The table below lists the density, mean nearest-neighbour distance, formation energy and transverse speed of sound of 9 crystals that contain nitrogen, as calculated with SevenNet-l3i5 in SevenNet.

\begin{tabular}{lrrrrr}
\hline
crystal & structure & density (g/cm³) & mean nearest-neighbour distance (Å) & formation energy (eV/atom) & transverse speed of sound (km/s) \\
\hline
HfN & rock salt & 13.7 & 2.2686 & -1.79 & 2.935 \\
W3PN2 & P-62c & 14.5 & 2.2593 & -0.06 & 2.835 \\
Hf4CrN5 & I4/m & 12.2 & 2.2354 & -1.47 & 2.503 \\
ZrCrN2 & P-3m1 & 6.7 & 2.1575 & -0.71 & 3.425 \\
TiV2MoN4 & P-3m1 & 6.6 & 2.1106 & -1.03 & 3.236 \\
HfNb2V2N5 & I4mm & 8.5 & 2.1043 & -1.10 & 3.156 \\
CrMoN2 & Cm & 7.9 & 2.0608 & -0.46 & 4.166 \\
In5BN6 & Cm & 6.6 & 1.9187 & 0.04 & 2.942 \\
GaInP2N4O2 & P1 & 4.3 & 1.6826 & -0.68 & 3.436 \\
\hline
\end{tabular}

The highest transverse speed of sound is found for CrMoN2 and the lowest for Hf4CrN5. In general, a higher density goes together with a lower transverse speed of sound.

Not every pair follows this pattern. For CrMoN2 the density is 7.9 g/cm³ and for TiV2MoN4 it is 6.6 g/cm³, so CrMoN2 has the higher density, yet the transverse speed of sound of CrMoN2, 4.166 km/s, is higher than the 3.236 km/s of TiV2MoN4. For the 3 crystals that contain hafnium, the transverse speed of sound averages 2.865 km/s, against 3.340 km/s for the other crystals.